### Computed Drude plasma energy, Debye temperature and Poisson's ratio of crystals that contain niobium

This entry collects Drude plasma energy, Debye temperature and Poisson's ratio of 8 crystals that contain niobium, each obtained with PBEsol in the unnamed plane-wave code.

| crystal | structure | Drude plasma energy (eV) | elastic Debye temperature (K) | Poisson's ratio |
|---|---|---|---|---|
| NbCu | NiAs type | 2.91 | 280.1 | 0.40 |
| TaNbW2 | F-43m | 8.06 | 292.1 | 0.36 |
| TaNbW2 | Heusler | 8.21 | 305.7 | 0.35 |
| NbMoSi | P3m1 | 5.99 | 328.3 | 0.38 |
| NbMo2 | I4/mmm | 7.46 | 430.7 | 0.31 |
| Ti2NbMoN2 | Imm2 | 2.97 | 466.7 | 0.33 |
| ZrTiNbN3 | Imm2 | 7.34 | 716.1 | 0.27 |
| NbVN2 | Pmm2 | 1.68 | 882.9 | 0.21 |

Where the Debye temperature is higher, the Poisson's ratio is mostly lower. NbMoSi and TaNbW2 (F-43m) go against this tendency: NbMoSi has the higher Debye temperature (328.3 K against 292.1 K), yet its Poisson's ratio is higher (0.38 against 0.36). The Poisson's ratios span 0.21 (NbVN2) to 0.40 (NbCu).